# Calculated density of states near the Fermi level and density of crystals that contain calcium

The following table holds calculated density of states near the Fermi level and density for 7 crystals that contain calcium. VASP was used with PW91 for all of them.

| crystal | structure | DOS within 0.2 eV of the Fermi level (states/eV per atom) | density (g/cm³) |
|---|---|---|---|
| CaCuO2 | P4/mmm | 0.18 | 4.67 |
| SrCaCu2O4 | I4/mmm | 0.19 | 5.14 |
| CaAl2GaAs | P3m1 | 0.21 | 3.56 |
| CaLiPb2 | F-43m | 0.45 | 6.61 |
| CaLiSn2 | F-43m | 0.47 | 4.44 |
| CaLiZn2 | F-43m | 0.60 | 3.82 |
| CaCoO2 | P4/mmm | 0.81 | 4.68 |

Compare the density of states near the Fermi level with the density. No clear pattern appears. No crystal in the table has a density of states near the Fermi level above that of CaCoO2, which is 0.81 states/eV per atom. No crystal has one below that of CaCuO2, which is 0.18 states/eV per atom.